**Crystals that contain gallium and their computed band gaps**

We computed band gaps with LAK in VASP 6.6.1 for 15 crystals that contain gallium, and the table gives the results. The crystal structures had been relaxed beforehand, using r2SCAN. The mean atomic mass in the table is not a calculated result: it follows directly from the chemical formula.

```
crystal,band gap (eV),mean atomic mass (u)
Ga7InN8 (Cmmm),1.005,44.68
GaCuO2 (P6_3/mmc),1.451,41.32
AlGa4Sb5 (R3m),0.747,91.47
LuGa5Co (P4/mmm),0.000,83.22
Ga8As5P3 (P2),1.934,64.08
Ga5As3N2 (Imm2),0.000,60.14
Al5GaSb6 (Pmm2),1.438,77.93
Ga2O3 (C2/m),3.223,37.49
Nb5Ga2W (P-4m2),0.000,98.48
GaHgRe2 (P4/mmm),0.000,160.68
Ga3Fe (P4_2/mnm),0.785,66.25
NbGaO4 (P2/c),3.710,37.77
Ga5InSb4As2 (P3m1),0.000,91.69
LiGaPb2O6 (P-31m),0.000,58.71
Zr10AlGaPb6 (P-31m),0.000,125.12
```

- Taking the 4 crystals that contain oxygen on their own gives a mean band gap of 2.096 eV, against 0.537 eV for the others.
- For most of these crystals, a larger band gap goes along with a lower mean atomic mass.
- The tendency does not hold for AlGa4Sb5 compared with Ga5As3N2. Although the band gap of AlGa4Sb5 is larger, at 0.747 eV against 0.000 eV, its mean atomic mass of 91.47 u is higher than the 60.14 u of Ga5As3N2.
- The same thing happens with Al5GaSb6 and LiGaPb2O6. Here Al5GaSb6 has the larger band gap, 1.438 eV against 0.000 eV, yet its mean atomic mass is higher: 77.93 u for Al5GaSb6 and 58.71 u for LiGaPb2O6.